# Density and volume per atom of crystals that contain mercury

For this exercise we take 14 crystals that contain mercury and tabulate their density and volume per atom, values that were calculated with SG4 using VASP 6.6.1. Unlike the other columns, the mean atomic mass needs no calculation of this kind, since it follows from the formula.

| crystal | structure | density (g/cm³) | volume per atom (Å³) | mean atomic mass (u) |
|---|---|---|---|---|
| CdCu4HgSi2O8 | Pm | 6.61 | 11.802 | 47 |
| Cu2HgSiO4 | Pmn2_1 | 7.37 | 11.829 | 52 |
| Cu2HgSnSe4 | I-42m | 6.56 | 24.132 | 95 |
| CdHgSeS | Pmm2 | 6.56 | 26.845 | 106 |
| Hg2SeS | P-4m2 | 7.82 | 27.209 | 128 |
| Ag2HgSnSe4 | I-42m | 6.45 | 27.376 | 106 |
| GaHgSbSe | R3m | 6.84 | 28.584 | 118 |
| Cu2HgSnTe4 | Fmm2 | 6.75 | 29.410 | 120 |
| ZnHg3Te4 | P-43m | 7.46 | 32.770 | 147 |
| Mg3HgTe4 | P-43m | 4.85 | 33.543 | 98 |
| MgHgTe2 | P-4m2 | 5.89 | 33.866 | 120 |
| MgHg3Te4 | P-43m | 6.89 | 34.228 | 142 |
| HgTe | zinc blende | 7.88 | 34.562 | 164 |
| Hg3PbTe4 | P-43m | 7.30 | 37.538 | 165 |

The volume per atom is largest for Hg3PbTe4, at 37.538 Å³, and smallest for CdCu4HgSi2O8, at 11.802 Å³. If we order the crystals by volume per atom, the mean atomic mass mostly increases along the list, so a larger volume per atom tends to come with a higher mean atomic mass.

A case that runs against it is Mg3HgTe4, whose volume per atom of 33.543 Å³ exceeds the 27.209 Å³ of Hg2SeS, while its mean atomic mass of 98 u is lower than the value for Hg2SeS, 128 u. Averaging the volume per atom over the 4 crystals that contain copper gives 19.293 Å³, compared with 31.652 Å³ for the rest.